# Table of minimum direct gaps for crystals of space group C2/m

Using VASP with HSE06, we calculated the minimum direct gaps for 14 crystals of space group C2/m. The table shows what came out. The calculations start from structures that had already been relaxed with r2SCAN+D3(BJ). The column with the mean atomic mass needs no calculation, since the formula fixes it.

| crystal | minimum direct gap (eV) | mean atomic mass (u) |
|---|---|---|
| Sb6Te7Se2 | 0.44 | 119 |
| Sb2Te3 | 0.55 | 125 |
| BiSbTe3 | 0.57 | 143 |
| As2Te3 | 0.82 | 107 |
| Bi6Te7Se2 | 0.90 | 154 |
| BiSbSe3 | 0.98 | 114 |
| As2Se3 | 1.09 | 77 |
| Sb2Se3 | 1.09 | 96 |
| ZrHf3Se8 | 1.29 | 105 |
| As2S3 | 1.63 | 49 |
| BiSbS3 | 1.67 | 85 |
| ZrHfS4 | 1.75 | 66 |
| Sb2S3 | 1.76 | 68 |
| CaMg2Cl6 | 6.55 | 33 |

The minimum direct gap spans from 0.44 eV for Sb6Te7Se2 to 6.55 eV for CaMg2Cl6. The mean atomic mass and the minimum direct gap mostly move in opposite directions here. The tendency does not hold everywhere. Compare Bi6Te7Se2 and Sb6Te7Se2: the mean atomic mass is 154 u for Bi6Te7Se2 and 119 u for Sb6Te7Se2, while the minimum direct gap is 0.90 eV for Bi6Te7Se2 and 0.44 eV for Sb6Te7Se2, so the minimum direct gap of Bi6Te7Se2 is larger.